Calculated minimum optical phonon frequency and lattice parameter a: crystals of the Cu3Au type that contain indium

Calculations with PET-MAD-S 1.6 in UPET gave minimum optical phonon frequency and lattice parameter a for 7 crystals of the Cu3Au type that contain indium. The table collects the results.

| crystal | min. optical phonon at Γ (cm⁻¹) | a (Å) |
|---|---|---|
| InPt3 | 104 | 4.02 |
| InAg3 | 93 | 4.19 |
| Mg3In | 131 | 4.46 |
| LiIn3 | 60 | 4.50 |
| LaIn3 | 63 | 4.74 |
| InSn3 | −54 | 4.75 |
| SrIn3 | 48 | 4.81 |

Crystals with a larger lattice parameter a mostly have a lower minimum optical phonon frequency. The rule has exceptions. Compare Mg3In with InPt3. The lattice parameter a of Mg3In is larger: 4.46 Å against 4.02 Å. The minimum optical phonon frequency of Mg3In is higher: 131 cm⁻¹ against 104 cm⁻¹. In this table, a phonon frequency below zero is an imaginary frequency. The structure in this form is then not stable.